Table of lattice parameter a and elastic constant C44, crystals of space group P4/nmm that contain carbon

Below are lattice parameter a and elastic constant C44 of 7 crystals of space group P4/nmm that contain carbon. The values come from PBEsol calculations run in the unnamed plane-wave code.

| crystal | a (Å) | C44 (GPa) |
|---|---|---|
| HfTaC2 | 3.196 | 192.7 |
| TaNbC2 | 3.142 | 175.6 |
| LaRuC | 3.710 | 14.4 |
| ZrCoBC | 3.353 | 114.0 |
| HfTiC2 | 3.167 | 167.7 |
| NbWC | 3.183 | 133.9 |
| YMnC | 3.290 | 38.3 |

As a rule, the lattice parameter a is smaller in crystals whose elastic constant C44 is higher. HfTaC2 and HfTiC2 go against this tendency. HfTaC2 has the higher elastic constant C44 (192.7 GPa against 167.7 GPa), yet its lattice parameter a is larger: 3.196 Å against 3.167 Å. Elastic constant C44 ranges from 14.4 GPa for LaRuC to 192.7 GPa for HfTaC2.